The table below gives the ionisation energy and minimum direct gap of 11 films that contain cadmium, calculated with HSE06 in VASP. Before these calculations, the structures had been relaxed with PBEsol, which is not the method used for the values here.

\begin{tabular}{lrrrr}
\hline
crystal & crystal structure & film & ionisation energy (eV) & minimum direct gap (eV) \\
\hline
MgCdSeS(11-20) & R3m & 6.2 Å & 6.60 & 3.23 \\
Cd2SeS(11-20) & P3m1 & 6.3 Å & 6.53 & 2.86 \\
Cd3Te2Se(100) & I-4m2 & 4.5 Å & 5.87 & 2.62 \\
CdHgSeS(11-20) & R3m & 4.2 Å & 6.15 & 2.46 \\
ZnCd2Te3(11-20) & P3m1 & 6.7 Å & 5.73 & 2.42 \\
Cd2HgTe2Se(11-20) & P3m1 & 6.7 Å & 5.69 & 1.94 \\
CdHgTeSe(11-20) & R3m & 6.7 Å & 5.73 & 1.68 \\
BaCdAsF(100) & P4/nmm & 13.1 Å & 3.94 & 1.67 \\
Cd3TeSe2(10-10) & – & 11 Å, Te at the surface & 5.53 & 1.58 \\
Cd2Hg3Te4Se(100) & Imm2 & 9.1 Å & 5.58 & 1.56 \\
CdAs(010) & – & 8 Å, As at the surface & 4.93 & 1.28 \\
\hline
\end{tabular}

As a rule, the crystals with a larger minimum direct gap also have a higher ionisation energy, though the rule is not strict. BaCdAsF(100) and Cd2Hg3Te4Se(100) run against this: BaCdAsF(100) has the larger minimum direct gap (1.67 eV against 1.56 eV), yet its ionisation energy is lower (3.94 eV against 5.58 eV). The highest ionisation energy in the table belongs to MgCdSeS(11-20), at 6.60 eV, and the lowest to BaCdAsF(100), at 3.94 eV.